Maximum atomic spin moments computed for a set of crystals of space group Pmm2

Below are the maximum atomic spin moments of 6 crystals of space group Pmm2. They were calculated with VASP, using LAK. Before these calculations, the structures had been relaxed with r2SCAN. The mean atomic mass was not a result of the calculations. It followed directly from the formula.

```json
[
  {"crystal": "InNi3Au3Sn", "max. spin moment of an atom (μB)": 0.92, "mean atomic mass (u)": 125.1},
  {"crystal": "InNi3Pd3Sn", "max. spin moment of an atom (μB)": 1.10, "mean atomic mass (u)": 91.1},
  {"crystal": "Co4Ni5Cu3", "max. spin moment of an atom (μB)": 2.08, "mean atomic mass (u)": 60.0},
  {"crystal": "CoRu3", "max. spin moment of an atom (μB)": 1.86, "mean atomic mass (u)": 90.5},
  {"crystal": "TaFePb2O6", "max. spin moment of an atom (μB)": 4.17, "mean atomic mass (u)": 74.7},
  {"crystal": "Co7Ni", "max. spin moment of an atom (μB)": 1.90, "mean atomic mass (u)": 58.9}
]
```

A larger maximum atomic spin moment generally went together with a lower mean atomic mass. One exception was TaFePb2O6: its maximum atomic spin moment was larger than that of Co7Ni (4.17 μB against 1.90 μB), yet its mean atomic mass was higher (74.7 u against 58.9 u). The largest maximum atomic spin moment was found for TaFePb2O6, at 4.17 μB. The smallest maximum atomic spin moment belonged to InNi3Au3Sn, at 0.92 μB.